The table below lists the elastic constant C33 and Young's modulus of 13 crystals of space group I-42d, all calculated with PET-OMat-S in UPET 0.3.1.

```
crystal	C33 (GPa)	Young's modulus (GPa)
SiSnC2	268	293
Si2PbN4	191	209
MgZnO2	156	120
Ga2SiS	100	94
ZnSiSb2	79	77
AgGaS2	72	55
MgSiAs2	70	75
LiGaSe2	52	47
LiYS2	50	20
KNiO2	49	45
Lu2GeTe	48	10
LiGaTe2	40	37
SiSe2	31	31
```

If you sort by Young's modulus, SiSnC2 comes out on top with 293 GPa, while Lu2GeTe sits at the bottom with 10 GPa. On the whole, Young's modulus and elastic constant C33 rise together here: a higher Young's modulus usually comes with a higher elastic constant C33. One exception is LiGaTe2. Its Young's modulus is higher than that of LiYS2 (37 GPa against 20 GPa), yet its elastic constant C33 is lower (40 GPa against 50 GPa). Of the crystals in the table, 6 contain silicon. Their mean Young's modulus is 130 GPa, while the rest average 48 GPa.